The table below lists the basal-plane Drude plasma energy and mean nearest-neighbour distance of 10 crystals that contain carbon, calculated with r2SCAN in the unnamed code. Unlike the other columns, the mean atomic mass comes from the chemical formula, not from the calculations.

| crystal | structure | mean atomic mass (u) | basal-plane Drude plasma energy (eV) | mean nearest-neighbour distance (Å) |
|---|---|---|---|---|
| MoSiC2 | P-4m2 | 37 | 5.6 | 1.9399 |
| TaNb2C3 | P-3m1 | 67 | 7.2 | 2.2295 |
| NbAlC2 | P-6m2 | 36 | 2.1 | 2.1812 |
| Y2C | R-3m | 63 | 2.6 | 2.4859 |
| Ti2NbC3 | P-3m1 | 37 | 4.9 | 2.1849 |
| ZrNbMoC2 | R3m | 61 | 4.0 | 2.1954 |
| HfTaNb2C2 | P3m1 | 95 | 3.4 | 2.2105 |
| LaRh2B2C | I4/mmm | 63 | 4.8 | 1.9482 |
| TiTaC | R3m | 80 | 4.3 | 2.1282 |
| Ta2NbCN2 | P-6m2 | 82 | 4.7 | 2.2282 |

The basal-plane Drude plasma energy ranges from 2.1 eV for NbAlC2 up to 7.2 eV for TaNb2C3. Knowing the basal-plane Drude plasma energy of a crystal here tells you little about its mean nearest-neighbour distance.